**Table of formation energy and bulk modulus: crystals of space group Amm2**

The table gives formation energy and bulk modulus for 11 crystals of space group Amm2, calculated with PBEsol in VASP 6.6.1.

```
crystal      formation energy (eV/atom)  bulk modulus (GPa)
AlGa2InSb4                      −0.0915               48.99
Ga2In2Sb3P                      −0.0881               50.82
La2ZnSi                         −0.5234               55.90
Al4Sb3As                        −0.1642               57.08
Al2Ga2Sb3P                      −0.1458               58.17
Al2In2SbAs3                     −0.2239               58.53
ZnCdHg2S4                       −0.4243               64.02
Mg3CdO4                         −2.2386              107.46
Al3BP3N                         −0.5800              119.43
HfPN3                           −1.0172              179.12
HfTi3N2                         −1.4442              213.86
```

The highest formation energy is that of Ga2In2Sb3P, at −0.0881 eV/atom, and the lowest is that of Mg3CdO4, at −2.2386 eV/atom. As a rule, though not in every case, the crystals with a higher formation energy have a lower bulk modulus. Al2Ga2Sb3P and La2ZnSi go against this tendency. The formation energy of Al2Ga2Sb3P is −0.1458 eV/atom and that of La2ZnSi is −0.5234 eV/atom, but the bulk modulus of Al2Ga2Sb3P, 58.17 GPa, is higher than that of La2ZnSi, 55.90 GPa. Averaged over the 5 crystals that contain antimony, the formation energy is −0.1427 eV/atom, against −1.0379 eV/atom for the rest.